Let us work through a set of 9 crystals with the zinc-blende structure. Their volume per atom and density were calculated with UPET 0.3.1 at the PET-OMat-S+D3(BJ) level and are listed below. One column is different: the mean atomic mass is simply taken from the formula of each crystal.

| crystal | mean atomic mass (u) | volume per atom (Å³) | density (g/cm³) |
|---|---|---|---|
| GaN | 41.87 | 11.51 | 6.0 |
| MgO | 20.15 | 11.97 | 2.8 |
| BeSe | 43.99 | 16.68 | 4.4 |
| BSb | 66.28 | 17.81 | 6.2 |
| ZnTe | 96.49 | 28.21 | 5.7 |
| GaSb | 95.74 | 28.79 | 5.5 |
| NaCl | 29.22 | 28.97 | 1.7 |
| HgSe | 139.78 | 29.54 | 7.9 |
| CdTe | 120.00 | 34.73 | 5.7 |

The largest volume per atom in the table belongs to CdTe (34.73 Å³). The smallest belongs to GaN (11.51 Å³). There is a clear tendency here: where the mean atomic mass is higher, the volume per atom is usually larger too. A departure from this is found for BSb and NaCl. Although the mean atomic mass of BSb is higher (66.28 u versus 29.22 u), its volume per atom is smaller (17.81 Å³ versus 28.97 Å³).